The table below lists the effective hole mass and minimum direct gap of 7 crystals that contain scandium, all calculated with mBJ in VASP. The crystal structures were relaxed beforehand with r2SCAN, a different method from the one used for these values.

| crystal | structure | hole mass (mₑ) | minimum direct gap (eV) |
|---|---|---|---|
| Sc2AlGaO6 | P-6m2 | 1.48 | 5.5 |
| ScAlO3 | Imma | 1.64 | 4.7 |
| LaSc3O6 | Imm2 | 1.41 | 4.4 |
| ScAl3Ga4N8 | Pm | 0.85 | 3.8 |
| Sc2Al3InN6 | Amm2 | 0.71 | 2.7 |
| YSc2Al3N6 | Amm2 | 0.54 | 2.0 |
| Sc5AlN6 | C2/m | 0.45 | 1.6 |

In the minimum direct gap column the two ends are Sc2AlGaO6 and Sc5AlN6: Sc2AlGaO6 has the largest minimum direct gap with 5.5 eV, and Sc5AlN6 the smallest minimum direct gap with 1.6 eV. Most crystals with a larger effective hole mass also show a larger minimum direct gap, but this holds as a tendency rather than a rule. Compare ScAlO3 with Sc2AlGaO6. Although ScAlO3 has a larger effective hole mass (1.64 mₑ versus 1.48 mₑ), its minimum direct gap is smaller (4.7 eV versus 5.5 eV). For the 3 crystals that contain oxygen, the minimum direct gap averages 4.9 eV, compared with 2.5 eV for all the others.